For 11 crystals that contain copper, the density, maximum zone-centre phonon frequency without LO shift and bulk modulus were calculated with PET-OMat-S in UPET. The results are listed in the table below.

```
crystal             density (g/cm³)  max. phonon at Γ, no LO shift (cm⁻¹)  bulk modulus (GPa)
Co3Cu3W2 (Amm2)              12.470                                   259                 216
Ta2CuRu (P4mm)               14.000                                   204                 206
Ni2Cu2Ru (I4/mmm)             9.646                                   269                 188
Ni3Cu5Pt2 (C2/m)             11.945                                   259                 184
NiCu2Pt (Cmmm)               12.482                                   260                 180
Al4NiCuIr2 (Cmmm)             9.653                                   385                 173
Mn2Al6Cu3Re (C2/m)            6.620                                   336                 134
Al2NiCu4 (R3m)                6.914                                   339                 127
MgCdCu2O4 (R3m)               5.250                                   521                 112
MnGa2Cu (P4/mmm)              7.913                                   236                 111
Cu6HS2Cl (C2)                 5.570                                  1225                  82
```

Cu6HS2Cl has the highest maximum zone-centre phonon frequency without LO shift in the table (1225 cm⁻¹). The lowest maximum zone-centre phonon frequency without LO shift is found for Ta2CuRu (204 cm⁻¹). In most of the table, where the density is higher, the maximum zone-centre phonon frequency without LO shift is lower. The tendency does not hold for NiCu2Pt and MnGa2Cu. The density of NiCu2Pt, 12.482 g/cm³, is higher than that of MnGa2Cu, 7.913 g/cm³, but its maximum zone-centre phonon frequency without LO shift, 260 cm⁻¹, is higher than the 236 cm⁻¹ of MnGa2Cu.